### The elastic constant C44, formation energy, elastic constant C12 and Debye temperature of crystals of four elements

This section treats 6 crystals of four elements. The table gives their elastic constant C44, formation energy, elastic constant C12 and Debye temperature, each computed with r2SCAN in the unnamed code.

| crystal | structure | C44 (GPa) | formation energy (eV/atom) | C12 (GPa) | elastic Debye temperature (K) |
|---|---|---|---|---|---|
| ScAl2GaN4 | P4/mmm | 240 | -1.207 | 31.7 | 941.48 |
| Al3Ga2InN6 | P31m | 95 | -1.012 | 131.0 | 678.79 |
| Ti3Al2WC2 | P3m1 | 137 | -0.686 | 77.6 | 630.81 |
| HfTaNb2N4 | P-6m2 | 177 | -1.411 | 202.8 | 622.96 |
| Ba2AlOsO6 | Fm-3m | 132 | -2.540 | 135.0 | 512.38 |
| TaAlPb2O6 | Fm-3m | 119 | -2.431 | 139.4 | 461.23 |

A higher formation energy tends to go with a higher Debye temperature in this table. Ti3Al2WC2 and ScAl2GaN4 depart from the trend. With a formation energy of -0.686 eV/atom, Ti3Al2WC2 exceeds ScAl2GaN4 (-1.207 eV/atom), yet the Debye temperature of Ti3Al2WC2, 630.81 K, is lower than that of ScAl2GaN4, 941.48 K.

The 3 crystals that contain nitrogen have a mean formation energy of -1.210 eV/atom, the others one of -1.886 eV/atom. The formation energy spans a range from -2.540 eV/atom for Ba2AlOsO6 to -0.686 eV/atom for Ti3Al2WC2.